**Calculated mean nearest-neighbour distance and density of crystals that contain antimony**

For 11 crystals that contain antimony, this entry gives mean nearest-neighbour distance and density as obtained from PET-OMAD-S calculations in UPET. The column of mean atomic masses is taken from the formulas and not from the calculations.

```
crystal             mean nearest-neighbour distance (Å)  mean atomic mass (u)  density (g/cm³)
Rh3Sb (Cu3Au type)                               2.7644                   108             12.0
CuAuSb (Pmm2)                                    2.6727                   127             11.7
In2Ni3Sb2 (C2/m)                                 2.5903                    93              8.8
Nb2Cd3Sb2P2 (Cmm2)                               2.5152                    92              6.3
B2SbN (R3m)                                      1.7708                    39              5.5
AlGa4Sb4N (R3m)                                  2.4278                    81              5.5
In8Sb3As2P3 (Pm)                                 2.6109                    95              5.4
AlGa4InSb6 (Cm)                                  2.6592                    96              5.4
GaSbAs2 (P-4m2)                                  2.5470                    85              5.2
Al3Ga3Sb5N (Pmm2)                                2.5132                    76              5.0
TaSbSe5 (I4mm)                                   2.4822                   100              3.7
```

Of the crystals listed, Rh3Sb has the largest mean nearest-neighbour distance, 2.7644 Å, and B2SbN the smallest, 1.7708 Å. In most cases, a crystal whose mean atomic mass is higher also has a larger mean nearest-neighbour distance. Against the trend, TaSbSe5 combines a higher mean atomic mass than In2Ni3Sb2 (100 u versus 93 u) with a smaller mean nearest-neighbour distance (2.4822 Å versus 2.5903 Å).

Calculations of this kind do not show whether all of these crystals can be made, and some exist only on paper.